# Shear modulus, elastic constant C13 and Debye temperature of crystals of space group P4/mmm

For 18 crystals of space group P4/mmm, shear modulus, elastic constant C13 and Debye temperature were computed. The method was PET-OMAD-S, and the program was UPET. The table shows the results.

<table>
<tr><th>crystal</th><th>shear modulus (GPa)</th><th>C13 (GPa)</th><th>elastic Debye temperature (K)</th></tr>
<tr><td>NbVC2</td><td>155.6</td><td>130.69</td><td>726</td></tr>
<tr><td>TaNbRh6</td><td>148.6</td><td>185.74</td><td>461</td></tr>
<tr><td>ReWO6</td><td>127.6</td><td>46.44</td><td>585</td></tr>
<tr><td>Ti2NbAl5</td><td>71.1</td><td>65.46</td><td>537</td></tr>
<tr><td>CuRe</td><td>62.5</td><td>168.28</td><td>284</td></tr>
<tr><td>TiAlW2</td><td>58.5</td><td>120.26</td><td>298</td></tr>
<tr><td>ZnPd</td><td>58.5</td><td>134.90</td><td>331</td></tr>
<tr><td>In2Pt8Sb</td><td>57.1</td><td>171.09</td><td>239</td></tr>
<tr><td>AlCuAgPt</td><td>56.4</td><td>123.73</td><td>305</td></tr>
<tr><td>AgMo3</td><td>56.3</td><td>180.95</td><td>311</td></tr>
<tr><td>Hf3Pd5</td><td>48.0</td><td>117.38</td><td>250</td></tr>
<tr><td>YAl2InAs4</td><td>33.4</td><td>37.92</td><td>298</td></tr>
<tr><td>ZnSnSe2</td><td>25.7</td><td>33.36</td><td>238</td></tr>
<tr><td>GeSnTe2</td><td>25.5</td><td>4.73</td><td>215</td></tr>
<tr><td>CdPbSe2</td><td>25.2</td><td>22.59</td><td>204</td></tr>
<tr><td>HgSnSe2</td><td>20.0</td><td>42.41</td><td>181</td></tr>
<tr><td>BaSrBi6</td><td>19.0</td><td>36.99</td><td>147</td></tr>
<tr><td>CsBi</td><td>18.2</td><td>9.77</td><td>152</td></tr>
</table>

Where the shear modulus is higher, the elastic constant C13 is mostly higher too. Compare ReWO6 and AgMo3. For ReWO6, the shear modulus is 127.6 GPa, for AgMo3 it is 56.3 GPa. So the shear modulus of ReWO6 is higher. But the elastic constant C13 of ReWO6, 46.44 GPa, is lower than that of AgMo3, 180.95 GPa. TaNbRh6 has the highest elastic constant C13 in the table, 185.74 GPa. The lowest elastic constant C13 belongs to GeSnTe2, with 4.73 GPa. Of the crystals in the table, 3 contain tin. Mean elastic constant C13 of this group: 26.83 GPa. Mean elastic constant C13 of the others: 103.48 GPa.